Mean nearest-neighbour distance, work function and surface energy of films that contain nickel

All entries are calculated values: the mean nearest-neighbour distance, work function and surface energy of 7 films that contain nickel, computed with r2SCAN+rVV10 using the unnamed code.

```
crystal           crystal structure    film  mean nearest-neighbour distance (Å)  work function (eV)  surface energy (J/m²)
HfNiGe(110)            half-Heusler  10.2 Å                               2.4508                4.24                   2.63
NiPdSi2(100)                 Pmn2_1   5.1 Å                               2.2762                4.61                   1.81
HfNi3(0001)                    R-3m  12.7 Å                               2.5201                4.69                   2.69
NiRuGe2(100)                   P2_1   9.5 Å                               2.4050                4.50                   1.84
NiSi(100)                      Pmmn  13.3 Å                               2.2980                4.91                   1.88
NiCu2(110)                 fluorite   7.5 Å                               2.3278                4.84                   1.71
Al6CoNi3Ru2(010)               Cmmm  18.7 Å                               2.4570                5.00                   2.26
```

Among these crystals, Al6CoNi3Ru2(010) has the largest work function (5.00 eV) and HfNiGe(110) the smallest work function (4.24 eV). A comparison of the surface energy and work function columns reveals no consistent trend.